**Crystals that contain sulfur: band gaps**

Using WC in FLEUR, we obtain the band gaps of 6 crystals that contain sulfur. The table below lists the results. A relaxation with rev-vdW-DF2 provides the crystal structures used here. The mean atomic mass is given by the formula and is not a calculated result.

\begin{tabular}{lrr}
\hline
crystal & mean atomic mass (u) & band gap (eV) \\
\hline
Hf5Se7S3 (P3m1) & 102.8 & 0.23 \\
Sn5Se7S3 (P3m1) & 82.8 & 0.50 \\
WS2 (Pa-3) & 82.7 & 0.00 \\
WMoS4 (Pmma) & 68.0 & 0.82 \\
ZrSeS (P3m1) & 67.4 & 0.43 \\
MgGe2SnS5 (P3m1) & 49.8 & 0.15 \\
\hline
\end{tabular}

The band gap ranges from 0.00 eV for WS2 to 0.82 eV for WMoS4. Comparing the mean atomic mass with the band gap, we see no consistent pattern in this table. A close match in mean atomic mass, 82.8 u for Sn5Se7S3 and 82.7 u for WS2, comes here with a clear gap in band gap, 0.50 eV against 0.00 eV.